# Calculated Young's modulus and volume per atom of crystals that contain gallium

Calculations with SevenNet-l3i5 in SevenNet gave the Young's modulus and volume per atom of 17 crystals that contain gallium, which are collected in the table below.

```
crystal       structure  Young's modulus (GPa)  volume per atom (Å³)
GaIn5As5P            Cm                     64                 28.10
Al5GaSb3As3          Pm                     61                 27.13
Ga3In2As5            C2                     69                 26.04
Ga7Sb2As5           R3m                     67                 25.34
Ga3SbAsP           P3m1                     74                 24.46
Al3GaTe3Se         Immm                     73                 24.06
BaAl2Ga2           C2/m                     41                 23.43
SrTiGaIr          F-43m                     88                 17.76
Y2VGaO7              Cm                     99                 14.95
Sc3GaN4           P-43m                    130                 13.96
GaInFeO4            R3m                    105                 12.36
Al2Ga3InN6           Pm                    217                 12.03
La2AlGaO6        P4/mmm                    263                 11.53
GaNi3        Cu3Au type                    181                 11.43
AlGaIn2O6            R3                    203                 11.21
AlGa3Cu4O8         C2/m                    156                 11.06
Sc2AlGaN4            Cm                    271                 10.49
```

The volume per atom ranged from 10.49 Å³ for Sc2AlGaN4 to 28.10 Å³ for GaIn5As5P. On the whole, where the Young's modulus was higher, the volume per atom was smaller. Compared with BaAl2Ga2, Ga3In2As5 had a higher Young's modulus, 69 GPa against 41 GPa, and yet a larger volume per atom, 26.04 Å³ against 23.43 Å³, contrary to the tendency. Al2Ga3InN6 and AlGa3Cu4O8 formed another exception. Even though Al2Ga3InN6 showed a higher Young's modulus than AlGa3Cu4O8 (217 GPa and 156 GPa), the volume per atom calculated for Al2Ga3InN6, 12.03 Å³, was larger than the 11.06 Å³ calculated for AlGa3Cu4O8. Splitting the table gave a mean volume per atom of 26.21 Å³ for the 5 crystals that contain arsenic and of 14.52 Å³ for the others.